The table below covers 6 crystals of the CdI2 type. The Fermi velocity and density of states near the Fermi level in it were calculated with LDA+SOC, using FLEUR. Before these calculations, the crystal structures had already been relaxed with PBEsol. The mean atomic mass is set by the formula alone, and the calculations don't enter into it.

| crystal | mean Fermi velocity (×10⁵ m/s) | mean atomic mass (u) | DOS within 0.2 eV of the Fermi level (states/eV per atom) |
|---|---|---|---|
| TaW2 | 7.68 | 182.9 | 0.414 |
| W2Mo | 7.58 | 154.5 | 0.506 |
| NbW2 | 7.66 | 153.5 | 0.456 |
| HfTe2 | 5.12 | 144.6 | 0.328 |
| TiW2 | 3.63 | 138.5 | 1.044 |
| SnTe2 | 9.19 | 124.6 | 0.537 |

Among these crystals, SnTe2 has the highest Fermi velocity, 9.19 ×10⁵ m/s, while TiW2 has the lowest, 3.63 ×10⁵ m/s. So here the mean atomic mass doesn't follow the Fermi velocity in any obvious way.